## Crystals of space group Cmmm compared by volume per atom and density of states near the Fermi level

Calculations with PBEsol in GPAW provide the volume per atom and density of states near the Fermi level of the 15 crystals of space group Cmmm shown in the table below.

| crystal | volume per atom (Å³) | DOS within 0.2 eV of the Fermi level (states/eV per atom) |
|---|---|---|
| CuSn2 | 21.535 | 0.440 |
| W2Te3O3 | 23.008 | 0.431 |
| Al7Cu | 15.523 | 0.344 |
| RhMoS2O2 | 13.994 | 0.533 |
| Cu2SnSb | 18.315 | 0.393 |
| Al4Co2PtRu | 12.534 | 0.366 |
| AlAsS4 | 18.977 | 0.490 |
| In2Cu | 19.750 | 0.352 |
| Al3Cu5 | 12.511 | 0.228 |
| RhWS2O2 | 14.127 | 0.524 |
| Al4CuIr | 16.546 | 0.374 |
| TaWO4 | 11.329 | 0.441 |
| Cr2AlB2 | 9.275 | 0.473 |
| Hf3TiC4 | 11.758 | 0.144 |
| HfTiSe4 | 23.656 | 0.151 |

The density of states near the Fermi level and the volume per atom show no discernible correlation here. For CuSn2 and TaWO4 the density of states near the Fermi level is practically the same (0.440 states/eV per atom and 0.441 states/eV per atom), whereas the volume per atom is not (21.535 Å³ and 11.329 Å³). Within this set, the largest volume per atom belongs to HfTiSe4 (23.656 Å³), while the smallest volume per atom is found for Cr2AlB2 (9.275 Å³).